Here are 20 point defects in crystals that contain phosphorus with their change in volume per atom and distance to the site's neighbours. The values come from PET-MAD-S 1.6 calculations run in UPET.

```
crystal      crystal structure                                             defect  change in volume (%)  mean distance to neighbours (Å)
ZrOsP                    P-62m                                           11.1% Ta                  -0.8                            2.963
Sn3P2N2                 P2_1/m                         Se-doped, cell of 28 atoms                   1.6                            2.876
Al5GaAs2P4                  Cm                         Te-doped, cell of 36 atoms                   2.3                            2.823
Al3Ga3Sb2P4               Pmm2                         Te-doped, cell of 24 atoms                   0.4                            2.722
ZrRuP                     Pnma                                             25% As                   1.7                            2.667
AlP                   wurtzite                                           4.17% Te                   1.4                            2.649
WMoAs2P2                    Cm                                           8.33% Te                   1.4                            2.644
Nb2AsP                      Cm                                           8.33% Hf                   0.9                            2.631
Al2In4Sb3P3               P3m1                         Zn-doped, cell of 36 atoms                  -0.3                            2.613
TaNbP2                      Pc                                             25% Si                   1.7                            2.564
ZnCdPF                   P-6m2                         Se-doped, cell of 32 atoms                   1.2                            2.562
AlInSbP                   P3m1                         Zn-doped, cell of 36 atoms                  -0.3                            2.535
GaIn2AsP2                 P3m1                                             25% Si                  -0.3                            2.508
AlGa3As2P2                  Pm  8.33% Si, +1.6% biaxial strain in the (001) plane                  -0.2                            2.360
Ni3P                       I-4                          O-doped, cell of 32 atoms                  -0.7                            2.357
GaAlP2                      Pm                                           12.5% Zn                  -0.1                            2.349
AlGa3P2N2                 P3m1                         Ge-doped, cell of 32 atoms                   5.0                            2.338
NiMoP                    P-62m                                           16.7% As                   1.7                            2.300
AlGa5P6                     Cm                                           6.67% Si                  -0.6                            2.287
CuPN2                    I-42d                          F-doped, cell of 32 atoms                   2.5                            1.903
```

Of all the crystals here, ZrOsP with 11.1% Ta has the smallest change in volume per atom, -0.8 %, and Ge-doped AlGa3P2N2 the largest, 5.0 %. I don't see any clear relation between change in volume per atom and distance to the site's neighbours in this table. Splitting the table: 3 crystals contain nitrogen, and their mean change in volume per atom is 3.0 %, against 0.6 % for the remaining ones.